**Crystals that contain hydrogen: band gap and density**

Below are calculated band gap and density for 6 crystals that contain hydrogen. Method: PBE, program: Quantum ESPRESSO.

<table>
<tr><th>crystal</th><th>structure</th><th>band gap (eV)</th><th>density (g/cm³)</th></tr>
<tr><td>AgHF2</td><td>R-3m</td><td>1.690</td><td>4.07</td></tr>
<tr><td>TiCrH</td><td>Amm2</td><td>0.000</td><td>5.52</td></tr>
<tr><td>NaInH2O2</td><td>C2</td><td>0.000</td><td>3.75</td></tr>
<tr><td>NaAgH2O2</td><td>P-4m2</td><td>0.000</td><td>3.94</td></tr>
<tr><td>CuH2</td><td>P4_2/mnm</td><td>0.000</td><td>4.18</td></tr>
<tr><td>VH</td><td>rock salt</td><td>0.000</td><td>5.63</td></tr>
</table>

There is no clear trend linking density to band gap among these crystals. The highest density belongs to VH (5.63 g/cm³), the lowest to NaInH2O2 (3.75 g/cm³).